**Calculated volume per atom and density of crystals that contain magnesium**

This table gives calculated values of the volume per atom and density for 11 crystals that contain magnesium. The calculations used PBE as implemented in VASP 6.6.1.

| crystal | volume per atom (Å³) | density (g/cm³) |
|---|---|---|
| Mg2C (Cmcm) | 14.80 | 2.27 |
| Rb2Mg (I4/mcm) | 59.75 | 1.81 |
| Mg3HfCu (P4/mmm) | 22.11 | 4.73 |
| Mg2CdS3 (P-1) | 18.88 | 3.77 |
| Mg3SnN2 (P6/mmm) | 14.30 | 4.25 |
| Mg2Co (P6/mmm) | 16.04 | 3.71 |
| Mg5ZnO6 (P-3m1) | 9.65 | 4.06 |
| MgH (NiAs type) | 11.45 | 1.84 |
| MgCd2SO2 (P4mm) | 19.17 | 4.52 |
| Mg3SnN2 (I4/mmm) | 24.53 | 2.48 |
| Mg2Ge3N (P-4m2) | 16.82 | 4.62 |

The density does not follow the volume per atom in any clear way for these crystals. Density is the mean atomic mass divided by the volume per atom. With the mass in u and the volume in Å³, multiplying the quotient by 1.6605 gives the density in g/cm³. The density ranges from 1.81 g/cm³ for Rb2Mg to 4.73 g/cm³ for Mg3HfCu.